# Calculated density, band gap and mean nearest-neighbour distance for crystals of space group Pn-3m

This brief covers 6 crystals of space group Pn-3m. The density, band gap and mean nearest-neighbour distance in the table come from my PBEsol calculations in VASP.

| crystal | density (g/cm³) | band gap (eV) | mean nearest-neighbour distance (Å) |
|---|---|---|---|
| Mg3P2 | 2.09 | 1.0 | 2.590 |
| Zn3Bi2 | 7.58 | 0.0 | 2.796 |
| Ca2Cl3F | 2.59 | 5.1 | 2.776 |
| Cd3As2 | 6.35 | 0.0 | 2.745 |
| Hg3P2 | 9.08 | 0.0 | 2.701 |
| Li2S | 1.09 | 2.8 | 2.251 |

The density and the band gap tend to move in opposite directions in this table. I note an exception in Ca2Cl3F and Mg3P2. The density is 2.59 g/cm³ for Ca2Cl3F and 2.09 g/cm³ for Mg3P2, and the band gap is 5.1 eV and 1.0 eV, so the band gap of Ca2Cl3F is larger.